Below are the volume per atom, density and degree of spin polarisation near the Fermi level of 10 crystals that contain platinum, as calculated using PBE in GPAW. These results say nothing about whether every crystal listed can be synthesised. Some are known only from calculation.

| crystal | volume per atom (Å³) | density (g/cm³) | degree of spin polarisation (%) |
|---|---|---|---|
| TiAlCoPt (Pmmm) | 14.1 | 9.7 | 26.74 |
| MnPtSb (half-Heusler) | 20.1 | 10.2 | 67.98 |
| Fe2Co2NiPt (P4mm) | 12.2 | 11.0 | 57.28 |
| Mn3Fe5Pt2 (R-3m) | 12.6 | 11.0 | 0.06 |
| GaFeNiPt (F-43m) | 13.5 | 11.7 | 50.54 |
| NiCu2Pt (P3m1) | 13.0 | 12.2 | 54.58 |
| Ni3Pt (Pmmm) | 12.2 | 12.6 | 73.86 |
| CoNiPdPt (P4mm) | 13.4 | 13.0 | 65.02 |
| FePt (CsCl type) | 14.3 | 14.5 | 79.01 |
| FeCoPt2 (Heusler) | 14.0 | 15.0 | 82.80 |

The degree of spin polarisation near the Fermi level ranges from 0.06 % for Mn3Fe5Pt2 to 82.80 % for FeCoPt2. Crystals whose density is higher mostly show a higher degree of spin polarisation near the Fermi level as well. Compare GaFeNiPt with MnPtSb: density 11.7 g/cm³ against 10.2 g/cm³, degree of spin polarisation near the Fermi level 50.54 % against 67.98 %. Here the higher density comes with a lower degree of spin polarisation near the Fermi level, contrary to the tendency.